**Calculated band gap and mean nearest-neighbour distance of crystals of space group Cm that contain nitrogen**

In a series of SIESTA 5.4.2 calculations with WC, the band gap and mean nearest-neighbour distance were determined for 6 crystals of space group Cm that contain nitrogen, and the table summarizes the outcome. The mean atomic mass listed for each crystal follows from its formula alone and does not come from the calculations. The band gaps obtained here with WC are likely smaller than measured ones, as is usual for this method.

| crystal | band gap (eV) | mean atomic mass (u) | mean nearest-neighbour distance (Å) |
|---|---|---|---|
| AlGa2N3 | 2.37 | 34.7 | 1.9200 |
| Al5InN6 | 2.65 | 27.8 | 1.9148 |
| Al2Ga3InN6 | 1.73 | 38.5 | 1.9332 |
| Ga5InN6 | 1.23 | 45.6 | 1.9686 |
| Al2Ga3Sb3N2 | 0.00 | 65.6 | 2.1806 |
| TaNbN2 | 0.46 | 75.5 | 2.2049 |

Of all the crystals listed, Al5InN6 shows the largest band gap (2.65 eV) and Al2Ga3Sb3N2 the smallest (0.00 eV). On the whole, the band gap is smaller where the mean nearest-neighbour distance is larger, even if not every pair of crystals follows this pattern. One pair that departs from this trend is TaNbN2 and Al2Ga3Sb3N2. Although the mean nearest-neighbour distance of TaNbN2 is larger (2.2049 Å compared with 2.1806 Å), its band gap of 0.46 eV is larger than the 0.00 eV found for Al2Ga3Sb3N2.